### Silicon vacancies in crystals that contain germanium: outward shift of the neighbours and defect formation energy

The table below contains 9 silicon vacancies in crystals that contain germanium. For each of them it gives the outward shift of the neighbours and defect formation energy, which were calculated with PBEsol using GPAW 26.7.0.

```
crystal	crystal structure	defect	mean outward shift of neighbours (Å)	defect formation energy (eV)
Si2GeC	Cm	Si vacancy (site 6 of 6), cell of 23 atoms	0.35	1.5
Si3Ge	Cm	Si vacancy (site 4 of 9), cell of 23 atoms	-0.16	2.4
Si5GeN8	Pm	Si vacancy (site 1 of 5), cell of 27 atoms	0.07	11.8
SiGe	Imm2	Si vacancy, cell of 31 atoms	-0.24	2.7
SiGe4	Imma	Si vacancy, cell of 29 atoms	-0.31	2.9
Si4Ge	R3m	Si vacancy (site 7 of 8), cell of 29 atoms	-0.38	3.5
Si3GeO8	C2	Si vacancy (site 2 of 2), cell of 23 atoms	-0.24	15.6
Si7Ge5	P3m1	Si vacancy (site 6 of 7), cell of 35 atoms	-0.55	2.1
Si2Ge2Sn	Cm	Si vacancy (next to 3 Ge and 1 Si), cell of 29 atoms	-0.55	1.9
```

Knowing the defect formation energy of a crystal in this set does not tell you much about its outward shift of the neighbours. The defect formation energy ranges from 1.5 eV for the Si vacancy in Si2GeC to 15.6 eV for the Si vacancy in Si3GeO8.

For all defects, the charge is zero and the energy is based on exchanging atoms with the pure elements.